We calculate the maximum atomic spin moment, work function and density of states near the Fermi level of 6 films that contain cobalt with PBE in SIESTA and collect the values in the table below. A relaxation with LDA provides the crystal structures used here.

| crystal | crystal structure | film | max. spin moment of an atom (μB) | work function (eV) | DOS within 0.2 eV of the Fermi level (states/eV per atom) |
|---|---|---|---|---|---|
| MnCo2Si(110) | Heusler | 5.8 Å | 3.254 | 4.57 | 0.81 |
| Co4Cu(001) | Immm | 12.2 Å | 1.808 | 4.01 | 1.02 |
| FeCoNiPt(110) | P4mm | 5.5 Å | 3.114 | 4.70 | 1.08 |
| Fe2CoNi(110) | P4/mmm | 5.1 Å | 2.860 | 4.40 | 1.13 |
| CoNi2CuPt2(001) | – | 12 Å, Co at the surface | 1.780 | 5.17 | 1.23 |
| CoIr(11-20) | R-3m | 5.2 Å | 1.744 | 4.56 | 1.47 |

The maximum atomic spin moment peaks at 3.254 μB for MnCo2Si(110) and bottoms out at 1.744 μB for CoIr(11-20). Crystals with a higher density of states near the Fermi level mostly have a smaller maximum atomic spin moment. FeCoNiPt(110) breaks the pattern relative to Co4Cu(001). Its density of states near the Fermi level is higher (1.08 states/eV per atom against 1.02 states/eV per atom), and still its maximum atomic spin moment is larger (3.114 μB against 1.808 μB).